## A table of work function and density of states near the Fermi level for films that contain nickel

What this table holds is the work function and density of states near the Fermi level of 12 films that contain nickel. None of it is measured: every value comes from vdW-DF-C09 calculations run in SIESTA. Before any of this, the structures had been relaxed with a different method, PBE.

```
crystal,crystal structure,film,work function (eV),DOS within 0.2 eV of the Fermi level (states/eV per atom)
GaNi2Bi(100),Pmn2_1,6.1 Å,4.3,0.729
FeNi3(111),Cu3Au type,8.2 Å,5.0,0.868
MnNi2Si(110),–,"8 Å, Mn at the surface",4.6,0.600
CoNiSi2(100),Pmn2_1,7.9 Å,4.5,0.481
Al3Ni2(0001),P-3m1,9.8 Å,4.0,0.243
NiIrSi2(100),Pmn2_1,7.0 Å,4.8,0.504
CoNiAs2(11-20),P-3m1,7.2 Å,4.9,0.634
MnFeNi4Si2(110),–,"8 Å, Fe at the surface",4.7,0.852
Fe2Co2Ni(001),C2/m,10.9 Å,4.0,1.136
Co5Ni2(0001),–,"14 Å, Ni at the surface",4.8,1.111
FeNi(11-20),WC type,8.8 Å,4.1,1.027
NiSi(001),Pnma,14.0 Å,4.4,0.405
```

If you run down the column, Fe2Co2Ni(001) has the highest density of states near the Fermi level at 1.136 states/eV per atom, and Al3Ni2(0001) has the lowest at 0.243 states/eV per atom. Sorting by density of states near the Fermi level leaves the work functions scattered, so for this set there is no clear link between them. The 4 crystals that contain iron have a mean density of states near the Fermi level of 0.971 states/eV per atom, while the others average 0.588 states/eV per atom.